Calculated lattice parameter c and volume per atom of crystals with the rutile structure

Each row is one of 14 crystals with the rutile structure, and the columns give its lattice parameter c and volume per atom as calculated with MACE-MPA-0 using MACE.

```
crystal   c (Å)  volume per atom (Å³)
SnSe2    4.1364                28.291
ZnCl2    3.5332                22.924
Hf2C     3.3144                16.336
Hf2N     3.2446                15.504
PbO2     3.4248                14.865
MnF2     3.3532                13.940
FeF2     3.3440                12.947
MgC2     5.0137                12.775
CoF2     3.2427                12.445
Ti2N     3.0233                12.309
TaO2     2.9032                11.951
MgF2     3.1013                11.422
V2N      2.9420                10.807
CuO2     2.9706                 9.701
```

Where the lattice parameter c is larger, the volume per atom is usually larger too. Hf2C and MgC2 break the rule: MgC2 has a larger lattice parameter c (5.0137 Å against 3.3144 Å) and still a smaller volume per atom (12.775 Å³ against 16.336 Å³).